For this entry we calculated the density of states near the Fermi level, formation energy, maximum atomic spin moment and degree of spin polarisation near the Fermi level of 12 crystals of space group Immm, using PBEsol as implemented in Quantum ESPRESSO.

```
crystal   DOS within 0.2 eV of the Fermi level (states/eV per atom)  formation energy (eV/atom)  max. spin moment of an atom (μB)  degree of spin polarisation (%)
Ni2Pd                                                          1.61                      0.0442                             0.781                               82
Ni2Au                                                          1.65                      0.1076                             0.532                               76
Co2Ni5                                                         1.25                     -0.0044                             1.747                               74
Co2Cu3                                                         1.04                      0.1729                             1.644                               68
Fe2Pd                                                          0.86                      0.0451                             2.804                               67
Fe3Pd                                                          0.78                      0.0645                             2.746                               62
Mn3Al4                                                         0.71                     -0.0532                             2.443                               38
MnFe2Co                                                        0.97                      0.0485                             2.226                               34
Mn3Ga4                                                         0.69                      0.0116                             2.830                               25
Mn2CoO3                                                        0.57                     -1.0431                             3.734                                6
Mn2CrSe3                                                       0.48                     -0.2617                             4.037                                3
Zr4CrN5                                                        0.33                     -1.6476                             2.235                                3
```

The 3 crystals that contain nickel have a mean degree of spin polarisation near the Fermi level of 77 %. The others average 34 %. Crystals with a higher density of states near the Fermi level tend to have a higher degree of spin polarisation near the Fermi level as well, though this is a tendency and not a strict rule. An exception to watch for is MnFe2Co. Its density of states near the Fermi level of 0.97 states/eV per atom is above the 0.78 states/eV per atom of Fe3Pd, and still its degree of spin polarisation near the Fermi level (34 %) is lower than that of Fe3Pd (62 %).